**Computed bulk modulus and Young's modulus of crystals that contain sulfur**

We calculated the bulk modulus and Young's modulus of 10 crystals that contain sulfur with optB88-vdW in SIESTA 5.4.2, and the table collects the results.

```
crystal             bulk modulus (GPa)  Young's modulus (GPa)
HfSeS (P-3m1)                       37                  60.50
SnS2 (P6_3mc)                       37                  55.90
SnS2 (CdI2 type)                    38                  56.41
HfSeS (P3m1)                        40                  65.09
ZrSnS4 (Imma)                       41                  60.72
Mg5TeSe2S2 (I-4m2)                  45                  41.74
TiS3 (P2_1/m)                       46                  65.04
Mg3Se2S (I-4m2)                     50                  47.99
Cd3HgSeS3 (P3m1)                    56                  38.48
PdPtS2 (R3m)                        65                  68.92
```

The bulk modulus and the Young's modulus vary here without a clear connection. PdPtS2 has the highest Young's modulus in the table, 68.92 GPa, and Cd3HgSeS3 the lowest, 38.48 GPa. Of the crystals listed, 5 contain selenium. Their mean Young's modulus is 50.76 GPa, compared with 61.40 GPa for the others.